# Summary: Debye temperature and Young's modulus of crystals that contain molybdenum

The table lists the Debye temperature and Young's modulus of 12 crystals that contain molybdenum, which I calculated with PBEsol in the unnamed plane-wave code.

| crystal | structure | elastic Debye temperature (K) | Young's modulus (GPa) |
|---|---|---|---|
| MoSi3C4 | P3m1 | 852.1 | 352.7 |
| TiMo3CN3 | P3m1 | 843.2 | 602.7 |
| ZrMo3CN3 | P3m1 | 766.8 | 546.6 |
| NbMoN2 | P-31m | 712.8 | 488.5 |
| TaMoN2 | P-6m2 | 614.1 | 507.5 |
| WMoN2 | P-6m2 | 570.5 | 454.6 |
| Al4CuMo | I4/mmm | 522.7 | 177.2 |
| Ti3MoSi2 | P-3m1 | 421.7 | 144.7 |
| WMo | CsCl type | 413.1 | 373.0 |
| W3Mo | Fm-3m | 391.2 | 386.0 |
| Nb2Mo | I4/mmm | 337.1 | 168.4 |
| Ti3Cu2Mo | P-3m1 | 328.9 | 110.5 |

The Young's modulus ranges from 110.5 GPa for Ti3Cu2Mo to 602.7 GPa for TiMo3CN3. The Debye temperature and the Young's modulus tend to go together: a higher Debye temperature mostly comes with a higher Young's modulus. One exception is MoSi3C4: its Debye temperature is higher than that of TaMoN2 (852.1 K against 614.1 K), yet its Young's modulus is lower (352.7 GPa against 507.5 GPa).